This table contains calculated values of substitution energy and distance to the site's neighbours for 14 nickel-doped crystals. All calculations were done in SevenNet 0.13.0 using SevenNet-l3i5.

| crystal | crystal structure | defect | substitution energy (eV) | mean distance to neighbours (Å) |
|---|---|---|---|---|
| AlGa2As3 | I-4m2 | Ni-doped, cell of 30 atoms | 1.281 | 2.3326 |
| MgGeAs2 | I-42d | Ni-doped, cell of 32 atoms | 0.684 | 2.3073 |
| Al2Ir | P4/mmm | Ni-doped, cell of 24 atoms | 0.636 | 2.5618 |
| CuAu2 | P-3m1 | Ni-doped, cell of 27 atoms | 0.384 | 2.7602 |
| AlCuPt2 | P4/mmm | Ni-doped, cell of 32 atoms | 0.357 | 2.7157 |
| CoSi | P2_13 | Ni-doped, cell of 32 atoms | 0.329 | 2.5492 |
| Co4Si3Ge | R3 | Ni-doped, cell of 32 atoms | 0.275 | 2.5817 |
| Fe2As | P4/nmm | Ni-doped, cell of 24 atoms | 0.100 | 2.5243 |
| TaNbCo4 | F-43m | Ni-doped, cell of 24 atoms | −0.067 | 2.3851 |
| AgAuSb | P4/nmm | Ni-doped, cell of 24 atoms | −0.097 | 2.7685 |
| HfCo2 | cubic Laves | Ni-doped, cell of 24 atoms | −0.105 | 2.4433 |
| Hf4Co7Ge6 | Im-3m | Ni-doped, cell of 34 atoms | −0.170 | 2.5179 |
| CaCoAgAs2 | I-4m2 | Ni-doped, cell of 30 atoms | −0.556 | 2.6118 |
| Al4CuRu | I422 | Ni-doped, cell of 24 atoms | −0.745 | 2.5297 |

The values show no clear connection between distance to the site's neighbours and substitution energy. With 1.281 eV, Ni-doped AlGa2As3 has the highest substitution energy in the table, while Ni-doped Al4CuRu has the lowest, −0.745 eV. For Ni-doped Fe2As and Ni-doped Al4CuRu, the distance to the site's neighbours is nearly the same (2.5243 Å, 2.5297 Å), whereas the substitution energy is 0.100 eV for Ni-doped Fe2As and −0.745 eV for Ni-doped Al4CuRu. The energies listed are for neutral defects, where atoms are exchanged with the pure elements.